## Computed maximum atomic spin moments of selected crystals that contain nickel

Calculations with r2SCAN in VASP supplied the maximum atomic spin moments shown below for 7 crystals that contain nickel. Structural relaxation had been carried out earlier with PBEsol. The column of mean atomic mass is fixed by the formula of each crystal and is not a computed result.

```
crystal    structure  max. spin moment of an atom (μB)  mean atomic mass (u)
Co3Ni3Cu2      P-4m2                             1.970                  60.0
ZnNi2O4         Imma                             1.259                  35.3
Al2Ni9Ge       P-3m1                             0.272                  54.6
Fe7Co5Ni2       P2/m                             3.003                  57.4
Fe3Co2Ni        P2/m                             2.958                  57.3
MnFe2Ni9       P-3m1                             3.593                  57.9
ZnNi4O5         Immm                             1.694                  38.0
```

There is a general tendency for the mean atomic mass to be higher in crystals with a larger maximum atomic spin moment. The tendency does not hold for Fe7Co5Ni2 and Co3Ni3Cu2. With a maximum atomic spin moment of 3.003 μB, Fe7Co5Ni2 exceeds Co3Ni3Cu2 (1.970 μB), while its mean atomic mass of 57.4 u is lower than the 60.0 u of Co3Ni3Cu2.

At one end of the range stands MnFe2Ni9, with a maximum atomic spin moment of 3.593 μB. At the other stands Al2Ni9Ge, with 0.272 μB. Averaged over the 3 crystals that contain iron, the maximum atomic spin moment is 3.185 μB. The remaining crystals average 1.299 μB.